# Results for crystals of three elements: bulk modulus, band gap and Debye temperature

The table below lists the bulk modulus, band gap and Debye temperature of 11 crystals of three elements, as calculated with PBEsol in VASP.

| crystal | bulk modulus (GPa) | band gap (eV) | elastic Debye temperature (K) |
|---|---|---|---|
| K2PtCl6 (Fm-3m) | 15.9 | 1.70 | 174 |
| K2CaH4 (I4/mmm) | 20.8 | 3.20 | 383 |
| Sr3SiS (Imma) | 34.5 | 0.48 | 217 |
| BaTeS2 (P-42_1m) | 41.3 | 1.28 | 269 |
| GaIn3Sb4 (P-43m) | 44.9 | 0.00 | 205 |
| LiSbS2 (P-3m1) | 47.1 | 0.93 | 308 |
| InAuSn (half-Heusler) | 75.0 | 0.00 | 152 |
| Ga4AsP3 (I-42m) | 80.8 | 1.29 | 404 |
| MgSiN2 (R3m) | 159.3 | 1.52 | 771 |
| ZrAl2Ru3 (P-3m1) | 210.2 | 0.00 | 457 |
| AlRh2W (P4/mmm) | 263.2 | 0.00 | 476 |

In general, a higher Debye temperature goes along with a higher bulk modulus in these crystals, with some exceptions. The comparison between K2CaH4 and InAuSn departs from this pattern, since K2CaH4 has the higher Debye temperature, 383 K against 152 K, while its bulk modulus is lower, 20.8 GPa against 75.0 GPa. Among all entries, AlRh2W shows the highest bulk modulus and K2PtCl6 the lowest bulk modulus, with values of 263.2 GPa and 15.9 GPa respectively. Band gaps calculated with PBEsol are usually smaller than measured ones.